# Computed density and lattice parameter a for a set of crystals of space group R3m that contain arsenic

Listed here are 7 crystals of space group R3m that contain arsenic together with their density and lattice parameter a, as calculated in SIESTA at the PBEsol+D3 level. The mean atomic mass given for each crystal follows from its formula alone.

```
crystal     mean atomic mass (u)  density (g/cm³)  a (Å)
GaBAs2                        58            5.281   3.69
Al2Ga3As5                     64            4.635   4.01
AlGaIn2As4                    78            5.130   4.15
In6BAs7                       87            5.545   4.19
In5As2P3                      82            5.119   4.22
AlIn6As7                      89            5.372   4.26
GaIn6As7                      92            5.549   4.26
```

The 4 crystals that contain gallium have a mean lattice parameter a of 4.03 Å. For the remainder the mean is 4.22 Å. There is a broad tendency for the mean atomic mass and the lattice parameter a to rise together, with some exceptions. In6BAs7 does not follow this pattern: its mean atomic mass is higher than that of In5As2P3 (87 u against 82 u), yet its lattice parameter a is smaller (4.19 Å against 4.22 Å).